The table lists elastic constant C44, Young's modulus and electronic permittivity for 11 crystals that contain silicon, all calculated with PBEsol in VASP 6.6.1.

```json
[
  {"crystal": "SiC", "structure": "R3m", "C44 (GPa)": 158.4, "Young's modulus (GPa)": 436.39, "electronic relative permittivity": 7.20},
  {"crystal": "ScNbSiGeO8", "structure": "I-4m2", "C44 (GPa)": 93.9, "Young's modulus (GPa)": 245.12, "electronic relative permittivity": 4.87},
  {"crystal": "SiSnC2", "structure": "P6_3mc", "C44 (GPa)": 90.5, "Young's modulus (GPa)": 280.30, "electronic relative permittivity": 8.36},
  {"crystal": "Hf3Si3N8", "structure": "R3", "C44 (GPa)": 72.8, "Young's modulus (GPa)": 197.75, "electronic relative permittivity": 6.67},
  {"crystal": "YTaSiGeO8", "structure": "I-4", "C44 (GPa)": 58.3, "Young's modulus (GPa)": 216.04, "electronic relative permittivity": 4.76},
  {"crystal": "CdMoSiO6", "structure": "P312", "C44 (GPa)": 38.8, "Young's modulus (GPa)": 143.02, "electronic relative permittivity": 5.44},
  {"crystal": "SiGeSn2O8", "structure": "I-4", "C44 (GPa)": 38.1, "Young's modulus (GPa)": 157.51, "electronic relative permittivity": 4.79},
  {"crystal": "CaMgSi2O6", "structure": "R-3", "C44 (GPa)": 36.2, "Young's modulus (GPa)": 195.12, "electronic relative permittivity": 2.93},
  {"crystal": "HfSiO4", "structure": "F-43m", "C44 (GPa)": 29.3, "Young's modulus (GPa)": 62.51, "electronic relative permittivity": 2.24},
  {"crystal": "SiGeO4", "structure": "I-4", "C44 (GPa)": 21.3, "Young's modulus (GPa)": 53.48, "electronic relative permittivity": 2.49},
  {"crystal": "Rb2SiF6", "structure": "Fm-3m", "C44 (GPa)": 9.2, "Young's modulus (GPa)": 23.45, "electronic relative permittivity": 1.96}
]
```

In electronic permittivity, the table spanned 1.96 (Rb2SiF6) to 8.36 (SiSnC2). Where the electronic permittivity was higher, the elastic constant C44 was mostly higher too. Against this tendency, Hf3Si3N8 had a higher electronic permittivity than ScNbSiGeO8 (6.67 and 4.87) but a lower elastic constant C44 (72.8 GPa and 93.9 GPa).